# Band gap, effective electron mass, volume per atom and effective hole mass of crystals that contain nitrogen

Listed here are 11 crystals that contain nitrogen with their band gap, effective electron mass, volume per atom and effective hole mass, all calculated at the r2SCAN level using VASP.

| crystal | structure | band gap (eV) | electron mass (mₑ) | volume per atom (Å³) | hole mass (mₑ) |
|---|---|---|---|---|---|
| TaNb3N4 | Cm | 0.6 | 0.49 | 10.858 | 0.187 |
| Al4AsP2N | R3m | 0.3 | 0.19 | 18.340 | 0.326 |
| Zn4SiGeSn2N8 | P1 | 1.7 | 0.18 | 12.111 | 0.520 |
| Y6ScInN8 | C2/m | 0.9 | 0.29 | 14.015 | 0.552 |
| Si3CN4 | Pm | 1.3 | 0.53 | 10.595 | 0.613 |
| Sc4GaN5 | R-3m | 0.7 | 0.34 | 11.052 | 0.642 |
| Y2Br3N | Ibam | 3.4 | 1.27 | 24.417 | 0.666 |
| YScAlInN4 | Cm | 1.9 | 0.46 | 12.090 | 0.682 |
| ScB4N5 | R3m | 1.6 | 2.75 | 7.239 | 0.709 |
| Si3Ge3N8 | Imm2 | 2.7 | 0.36 | 9.075 | 0.764 |
| Sc2BN3 | P3m1 | 2.0 | 0.28 | 11.928 | 1.916 |

Of these crystals, Sc2BN3 has the largest effective hole mass, at 1.916 mₑ, whilst TaNb3N4 has the smallest effective hole mass, at 0.187 mₑ. In most cases a crystal with a larger band gap also has a larger effective hole mass. Compare Zn4SiGeSn2N8 and Sc4GaN5: 1.7 eV against 0.7 eV for the band gap, but 0.520 mₑ against 0.642 mₑ for the effective hole mass, so the effective hole mass of Zn4SiGeSn2N8 is smaller despite its larger band gap. The tendency also fails for Y2Br3N and ScB4N5, where Y2Br3N has the larger band gap, at 3.4 eV against 1.6 eV, while its effective hole mass of 0.666 mₑ is smaller than the 0.709 mₑ of ScB4N5. The 5 crystals that contain scandium have a mean effective hole mass of 0.900 mₑ, against 0.513 mₑ for the rest.

Calculations of this kind do not show whether all of these crystals can be made, and some exist only on paper.